The table below collects the calculated surface energy and electron affinity of 10 films with (11-20) faces, obtained with PBE in SIESTA.

```
crystal             crystal structure    film  surface energy (J/m²)  electron affinity (eV)
NaYO2(11-20)                     R-3m   6.8 Å                  1.386                   1.087
ScAlN2(11-20)                    P3m1  10.0 Å                  1.472                   1.684
Na3Li3Bi2(11-20)                P-6m2   5.2 Å                  0.329                   2.053
LiTaO3(11-20)                     R3c  10.3 Å                  1.233                   3.366
Zn3Cd2Te2S3(11-20)                R3m   6.3 Å                  0.239                   3.562
YInP2(11-20)                     R-3m   8.0 Å                  0.828                   3.731
In2CS(11-20)                      R3m   3.8 Å                  0.645                   3.859
GaBAs2(11-20)                    P3m1   9.3 Å                  0.279                   3.996
NaCrSe2(11-20)                   R-3m   7.6 Å                  0.653                   4.031
CdHg2Te2S(11-20)                 P3m1   9.1 Å                  0.150                   4.126
```

In general, a higher surface energy goes with a smaller electron affinity, though not in every case. One exception is NaCrSe2(11-20): its surface energy is higher than that of Zn3Cd2Te2S3(11-20) (0.653 J/m² against 0.239 J/m²), yet its electron affinity, 4.031 eV, is larger than that of Zn3Cd2Te2S3(11-20), 3.562 eV.

A further exception is found for YInP2(11-20) and Na3Li3Bi2(11-20). YInP2(11-20) has the higher surface energy (0.828 J/m² against 0.329 J/m²), yet its electron affinity of 3.731 eV is larger than the 2.053 eV of Na3Li3Bi2(11-20). Between NaYO2(11-20) and CdHg2Te2S(11-20) lies the full spread in electron affinity, from 1.087 eV to 4.126 eV.